### Maximum atomic spin moment and distance to the site's neighbours of nickel-doped crystals

The table below covers 15 nickel-doped crystals. The maximum atomic spin moment and distance to the site's neighbours in it were calculated with r2SCAN+rVV10, using the unnamed plane-wave code.

```
crystal    crystal structure                             defect  max. spin moment of an atom (μB)  mean distance to neighbours (Å)
LiAuF6                   R-3         Ni-doped, cell of 32 atoms                             0.417                             1.76
BaCu2O2             I4_1/amd         Ni-doped, cell of 30 atoms                             0.880                             1.81
Ga4CdO7                 C2/c         Ni-doped, cell of 24 atoms                             1.959                             1.85
LiTaO3                   R3c         Ni-doped, cell of 40 atoms                             0.192                             1.90
HgO                   P3_221         Ni-doped, cell of 24 atoms                             1.615                             1.94
SiC                     P3m1         Ni-doped, cell of 70 atoms                             1.030                             1.95
MgAl2O4                 Cmcm         Ni-doped, cell of 70 atoms                             0.872                             1.96
Al2O3                   R-3c         Ni-doped, cell of 70 atoms                             2.042                             1.98
ZnH2O2                     –  Ni-doped, sheet, cell of 45 atoms                             1.675                             2.06
LiNbO3                   R-3         Ni-doped, cell of 40 atoms                             1.405                             2.11
ZnSnP2                 I-42d         Ni-doped, cell of 40 atoms                             0.966                             2.23
Cu2ZnSnS4                I-4         Ni-doped, cell of 32 atoms                             1.102                             2.24
FeSi               CsCl type         Ni-doped, cell of 32 atoms                             0.480                             2.38
MgSe             zinc blende         Ni-doped, cell of 54 atoms                             1.395                             2.42
PbTe               rock salt         Ni-doped, cell of 32 atoms                             1.351                             3.01
```

The maximum atomic spin moment spans from 0.192 μB for Ni-doped LiTaO3 up to 2.042 μB for Ni-doped Al2O3. For maximum atomic spin moment and distance to the site's neighbours, there's no clear pattern across the table. For the maximum atomic spin moment, the 3 crystals that contain lithium give a mean of 0.671 μB, and all the others a mean of 1.281 μB.